### Calculated shear modulus and formation energy for crystals of space group Cm that contain oxygen

This table covers 11 crystals of space group Cm that contain oxygen. Their shear modulus and formation energy come from MACE-MPA-0 calculations run in MACE 0.3.16.

```
crystal        shear modulus (GPa)  formation energy (eV/atom)
LiZrTiBiO6                    23.3                       -2.60
NaZrTiBiO6                    24.4                       -2.59
Mg2ZnCd3O6                    28.5                       -1.74
KZrTiBiO6                     28.6                       -2.61
La4TeS3O4                     33.3                       -2.69
La3ScO6                       40.9                       -3.58
Sc2SiSnO7                     45.6                       -2.93
Sc4HfSi2GeO14                 46.9                       -3.23
Ba3HfTi2O9                    49.6                       -3.32
ZrHfSnPb3O9                   55.1                       -2.29
LuGa3O6                       56.3                       -2.44
```

In this table, the formation energy and the shear modulus show no clear relation. Down the group, the shear modulus rises without a break: LiZrTiBiO6 23.3 GPa, NaZrTiBiO6 24.4 GPa, KZrTiBiO6 28.6 GPa.